The 12 films that contain lanthanum in the table below are compared by their surface energy and mean nearest-neighbour distance, which were computed with GPAW at the PBEsol level.

```
crystal	crystal structure	film	surface energy (J/m²)	mean nearest-neighbour distance (Å)
LaCeMg2(110)	Heusler	5.4 Å	0.822	3.1673
LaPd3(111)	Cu3Au type	9.6 Å	1.315	2.8531
LaGa2(11-20)	P6/mmm	10.7 Å	1.359	2.7640
LaPd2Ge2(100)	I4/mmm	6.5 Å	1.385	2.5983
LaRu2Si2(100)	I4/mmm	6.3 Å	2.183	2.5232
LaMn2Si2(101)	I4/mmm	7.4 Å	1.875	2.4418
CsLaCdN2(100)	Cmc2_1	7.4 Å	0.714	2.3807
La2O3(10-11)	P-3m1	11.8 Å	1.252	2.2788
LaYO3(11-20)	P3m1	7.6 Å	1.148	2.2061
LaTaO4(001)	P2_1/c	3.8 Å	0.789	1.9599
LaCuO2(11-20)	R-3m	7.6 Å	0.763	1.9204
LaB6(111)	Pm-3m	4.8 Å	1.896	1.8096
```

Comparing the surface energy with the mean nearest-neighbour distance, no clear relation between the two can be seen for these crystals.